## Results for crystals that contain sodium: band gaps

Using Quantum ESPRESSO 7.5 with WC, we computed the band gaps of 11 crystals that contain sodium. The table gives the values. The crystal structures had been relaxed with PBE before these calculations. Unlike the other columns, the mean atomic mass followed directly from the formula.

```
crystal             mean atomic mass (u)  band gap (eV)
NaMo3S3 (P6_3/m)                      58          0.000
Na6CS (P-6m2)                         23          0.000
NaS2N (Imm2)                          25          0.460
Na2SeO4 (Fddd)                        27          3.318
NaLiNb2O6 (R3)                        31          3.217
KNaNbSbO6 (Pmmm)                      37          1.355
K5NaSe3 (P-62m)                       51          1.159
NaLuO2 (I4_1/amd)                     57          4.139
NaLaZr2O6 (Cm)                        44          3.424
K2NaWF6 (Fm-3m)                       40          0.000
Na2MgPb (P6_3/mmc)                    69          0.000
```

In this table, the mean atomic mass and the band gap showed no clear relation to each other.